Work function and density of states near the Fermi level of films with (110) faces

We calculated the work function and density of states near the Fermi level of 15 films with (110) faces with PBEsol, using SIESTA, and collected the results in the table below. Relaxation of the structures was done separately, with PBE.

| crystal | crystal structure | film | work function (eV) | DOS within 0.2 eV of the Fermi level (states/eV per atom) |
|---|---|---|---|---|
| In2Ni3Bi2(110) | C2/m | 11.9 Å | 4.0 | 0.58 |
| Ni3Se4(110) | C2/m | 10.4 Å | 5.0 | 0.60 |
| TaVC2(110) | P4/mmm | 8.7 Å | 3.8 | 0.52 |
| In4Au(110) | Ccce | 11.4 Å | 3.9 | 0.39 |
| CuSn4(110) | Ccce | 11.3 Å | 4.1 | 0.46 |
| AgAu(110) | P4/mmm | 6.2 Å | 4.6 | 0.33 |
| Al2NiCu(110) | P4/mmm | 6.2 Å | 4.6 | 0.42 |
| CsNaAu2(110) | P4/mmm | 8.3 Å | 3.0 | 0.11 |
| Hf2NiRu(110) | P4/mmm | 4.5 Å | 3.6 | 0.65 |
| Ti3NbN4(110) | P4/mmm | 4.3 Å | 2.7 | 0.58 |
| ZrSi2(110) | Fddd | 6.6 Å | 3.6 | 0.58 |
| ZnCuSn(110) | Fmmm | 4.5 Å | 4.5 | 0.56 |
| NiPdSi(110) | half-Heusler | 9.8 Å | 4.8 | 0.50 |
| Sc3Se2S(110) | – | 12 Å, S at the surface | 2.8 | 0.56 |
| CoNiCu(110) | I4mm | 8.8 Å | 4.6 | 1.07 |

The work function does not follow the density of states near the Fermi level in any clear way.